Calculated values of minimum optical phonon frequency and formation energy for crystals of three elements

For 16 crystals of three elements, the following table gives the minimum optical phonon frequency and formation energy. These values come from calculations with PBE, carried out in SIESTA 5.4.2.

```
crystal   structure  min. optical phonon at Γ (cm⁻¹)  formation energy (eV/atom)
NbW2Mo         P2/m                           142.98                       -0.06
TiMoSi2       P-6m2                           171.67                       -0.36
ZnCdTe2        P3m1                            29.27                       -0.34
InAuSb2        P3m1                            23.17                        0.16
CaAgAs        P-62m                            74.51                       -0.83
Sc2InN3        Immm                           133.01                       -1.35
SrMgS2         R-3m                           140.42                       -1.86
YPd3Ge         P4mm                            50.60                       -0.73
ZrNbCl6       Fm-3m                           -39.24                       -1.54
InAu2Pd        Pmmm                            77.91                       -0.28
HfSiO4         Cmmm                           140.14                       -2.89
Cu6AsP       P4/mmm                            89.69                        0.02
MgSnO3          R32                           185.78                       -2.11
SrLi2Ga2     I4/mmm                            67.69                       -0.34
ZrVCl6        Fm-3m                           -62.38                       -1.69
Cu3SbP         Pmm2                            61.30                        0.17
```

No clear trend emerges when the minimum optical phonon frequency is set against the formation energy for the crystals listed here.

Negative entries in this table of phonon frequencies stand for imaginary frequencies, and their presence shows that the structure is not stable in this form.